## Table of formation energy, density and volume per atom for crystals that contain ruthenium

We calculated the formation energy, density and volume per atom of 20 crystals that contain ruthenium with PET-OMat-S, using UPET, and collected the results in this table. Unlike the other columns, the mean atomic mass is simply worked out from each formula.

| crystal | structure | formation energy (eV/atom) | density (g/cm³) | volume per atom (Å³) | mean atomic mass (u) |
|---|---|---|---|---|---|
| Mg3RuC4 | Immm | 0.159 | 4.12 | 11.183 | 27.75 |
| Al3Ru | R-3m | -0.234 | 4.89 | 15.437 | 45.50 |
| Co2NiRuSi8 | R3m | -0.388 | 5.14 | 13.529 | 41.86 |
| Ni4PtRuSi6 | I-42m | -0.278 | 7.05 | 13.734 | 58.29 |
| Al4Co2RhRu | I4/mmm | -0.745 | 7.08 | 12.594 | 53.72 |
| CoIr2RuSi8 | P2/m | -0.421 | 7.13 | 14.924 | 64.09 |
| Nb4VRuN6 | P3m1 | -0.689 | 7.96 | 10.558 | 50.64 |
| AlAuRu3B7 | Pm | -0.012 | 8.00 | 10.432 | 50.24 |
| TiNbCoRu | P4mm | -0.340 | 8.50 | 14.692 | 75.19 |
| ZrCo5RuGe6 | Cmm2 | -0.321 | 8.60 | 13.698 | 70.98 |
| FeRu5Sn6 | C2/m | -0.050 | 8.89 | 19.826 | 106.12 |
| HfCoRuSi2 | Cmme | -0.715 | 9.04 | 14.499 | 78.93 |
| NiCuRu | Fmm2 | 0.291 | 9.86 | 12.532 | 74.44 |
| CoCuRu | Imm2 | 0.251 | 10.20 | 12.134 | 74.52 |
| Co2RhRu | P3m1 | 0.089 | 10.61 | 12.593 | 80.46 |
| NiCuRu2 | Cm | 0.214 | 10.63 | 12.664 | 81.09 |
| MnCo2RuPb2 | P-3m1 | 0.377 | 12.02 | 15.851 | 114.71 |
| RhRu3 | Pmm2 | 0.010 | 12.19 | 13.826 | 101.53 |
| Co3IrRu2 | P-3m1 | 0.133 | 12.40 | 12.743 | 95.19 |
| TaAgRu2 | Heusler | 0.133 | 12.99 | 15.687 | 122.74 |

TaAgRu2 comes out on top for density with 12.99 g/cm³, while Mg3RuC4 sits at the bottom with 4.12 g/cm³. In most cases, the crystals with a higher mean atomic mass also show a higher density. FeRu5Sn6 doesn't follow this tendency: its mean atomic mass is higher than that of Co2RhRu (106.12 u against 80.46 u), yet its density is lower (8.89 g/cm³ against 10.61 g/cm³). Why is FeRu5Sn6 less dense than Co2RhRu when its atoms are heavier? Its volume per atom is 19.826 Å³, against 12.593 Å³ for Co2RhRu. Density is mean atomic mass divided by that volume, so the larger volume decides it. The mean density is 6.66 g/cm³ across the 3 crystals that contain aluminium, compared with 9.25 g/cm³ across the others.